Crystals of space group P-4m2 compared by formation energy, longitudinal speed of sound and elastic constant C13

Calculations with LDA in SIESTA 5.4.2 provided the formation energy, longitudinal speed of sound and elastic constant C13 of 14 crystals of space group P-4m2, which are summarized in the table below. Calculations of this kind do not show whether all of these crystals can be made, and some of them exist only on paper.

| crystal | formation energy (eV/atom) | longitudinal speed of sound (km/s) | C13 (GPa) |
|---|---|---|---|
| Ge3C | 0.56 | 5.81 | 63.3 |
| LiAgPbN2 | 0.34 | 4.22 | 61.6 |
| GeSnPb2 | 0.24 | 2.96 | 33.7 |
| Ge3Pb | 0.19 | 3.77 | 41.1 |
| Si2GeSn | 0.11 | 5.59 | 48.4 |
| In2BiP | 0.00 | 3.48 | 40.5 |
| In2BiAs | -0.05 | 3.31 | 38.4 |
| In3CuP2Te2 | -0.15 | 4.20 | 51.8 |
| Al2BiAs | -0.16 | 4.33 | 43.2 |
| Pd2NCl | -0.17 | 4.63 | 114.9 |
| Ga2SbAs | -0.20 | 4.46 | 44.1 |
| GaBP2 | -0.23 | 7.86 | 76.0 |
| LiIn3P2Te2 | -0.38 | 3.66 | 33.6 |
| ZnCdO2 | -1.45 | 5.11 | 133.0 |

- Among these crystals, Ge3C has the highest formation energy (0.56 eV/atom), while ZnCdO2 has the lowest (-1.45 eV/atom).
- The formation energy does not follow the longitudinal speed of sound in any evident way for this set of crystals.
- Crystals that contain germanium, of which there are 4, show a mean formation energy of 0.28 eV/atom, while the other crystals average -0.24 eV/atom.